Calculated with PBEsol in VASP 6.6.1, the density of states near the Fermi level, formation energy and density of 8 crystals of space group P-6m2 are collected in the table below. The mean atomic mass is not a calculated result but follows from the formula.

```
crystal	DOS within 0.2 eV of the Fermi level (states/eV per atom)	formation energy (eV/atom)	density (g/cm³)	mean atomic mass (u)
V2SiP2S2	0.5	-0.367	3.8	37
MgTiInC	0.3	-0.287	5.2	50
Cd4As2Se	0.1	-0.092	5.6	97
CuHg4As3	0.4	0.240	10.2	136
InNi4Bi	0.7	0.050	11.0	93
TiRu6Mo	1.3	-0.117	11.3	94
NbRu6Mo	1.2	-0.083	11.8	99
Ir4SiGe	0.5	-0.180	17.3	145
```

Crystals with a higher mean atomic mass mostly have a higher density as well. With a mean atomic mass of 97 u, Cd4As2Se exceeds InNi4Bi (93 u) in this respect, yet the density of Cd4As2Se, 5.6 g/cm³, is lower than that of InNi4Bi, 11.0 g/cm³. The lower density of Cd4As2Se comes from its volume per atom of 28.83 Å³, compared with 14.11 Å³ for InNi4Bi. This outweighs the greater mass of its atoms. At 17.3 g/cm³, the density of Ir4SiGe is the highest in the set. That of V2SiP2S2, 3.8 g/cm³, is the lowest.